# The mean nearest-neighbour distance and density of crystals that contain nitrogen compared

For this exercise we take 13 crystals that contain nitrogen and tabulate their mean nearest-neighbour distance and density, values that were calculated with PET-OMat-S using UPET. Unlike the other columns, the mean atomic mass needs no calculation of this kind, since it follows from the formula.

\begin{tabular}{lrrrr}
\hline
crystal & structure & mean nearest-neighbour distance (Å) & mean atomic mass (u) & density (g/cm³) \\
\hline
YSc2In3N6 & Cm & 2.3017 & 50.6 & 6.546 \\
AlGa4P4N & R3m & 2.2496 & 44.4 & 3.935 \\
Sc4InN5 & Immm & 2.2454 & 36.5 & 5.120 \\
TaNbN2 & P-3m1 & 2.2375 & 75.5 & 11.374 \\
Sc3GaN4 & Fmmm & 2.2038 & 32.6 & 4.832 \\
BaMgTa2N4 & I-4m2 & 2.1578 & 72.4 & 8.780 \\
HfTi4C2N3 & Imm2 & 2.1452 & 43.6 & 7.002 \\
Sc5In2N7 & I-4m2 & 2.1265 & 39.5 & 4.351 \\
HfNbCrN3 & I4mm & 2.0929 & 60.9 & 9.438 \\
ZrHf2Si2N5 & I4/mmm & 2.0154 & 57.4 & 8.760 \\
ScAl2InN4 & I-42m & 1.9844 & 33.7 & 4.363 \\
AlN & P6\_3/mmc & 1.9130 & 20.5 & 3.429 \\
B5P4N & Cm & 1.8206 & 19.2 & 3.036 \\
\hline
\end{tabular}

The density ranges from 3.036 g/cm³ for B5P4N up to 11.374 g/cm³ for TaNbN2. There is a general tendency for the mean atomic mass to be higher in crystals whose density is higher, even if not every pair follows it. A case that runs against it is Sc4InN5, whose density of 5.120 g/cm³ exceeds the 3.935 g/cm³ of AlGa4P4N, while its mean atomic mass of 36.5 u is lower than the value for AlGa4P4N, 44.4 u. Why is AlGa4P4N less dense than Sc4InN5 when its atoms are heavier? The answer is the room those atoms take up. With a volume per atom of 18.728 Å³, against 11.827 Å³ for Sc4InN5, the denominator in mean atomic mass over volume per atom grows by more than the numerator, and the density of AlGa4P4N comes out lower. If we split the table, the 3 crystals that contain aluminium come to a mean density of 3.909 g/cm³, and the remaining ones to 6.924 g/cm³.